Electron affinity, band gap and ionisation energy of films that contain oxygen

This table covers 10 films that contain oxygen. Their electron affinity, band gap and ionisation energy were calculated in VASP at the vdW-DF-cx level. The structures had been relaxed beforehand with PBE.

```
crystal,crystal structure,film,electron affinity (eV),band gap (eV),ionisation energy (eV)
AlPO4(001),P2_1,13.5 Å,3.42,4.485,7.90
SiGeO4(110),C222_1,15.2 Å,4.41,3.939,8.35
SiO2(001),P4_12_12,10.6 Å,4.59,3.613,8.20
ZrO2(100),P4_2/nmc,7.2 Å,2.60,3.538,6.14
HfO2(001),rutile,19.4 Å,2.35,3.415,5.77
HfTiO4(010),Pc,5.0 Å,4.49,3.309,7.80
HfSnO4(101),I4_1/amd,9.7 Å,4.58,1.901,6.48
ZnO(10-10),wurtzite,8.5 Å,4.94,1.017,5.96
Cu2O(111),Pn-3m,5.0 Å,4.64,0.745,5.39
MgPbO2(100),P4/nmm,8.0 Å,4.11,0.386,4.50
```

In this set, the band gap is largest for AlPO4(001) (4.485 eV) and smallest for MgPbO2(100) (0.386 eV). On the whole, entries whose band gap is larger also show a higher ionisation energy. ZrO2(100) runs against this trend: its band gap is larger than that of HfTiO4(010) (3.538 eV against 3.309 eV), yet its ionisation energy, at 6.14 eV, is lower than the 7.80 eV of HfTiO4(010).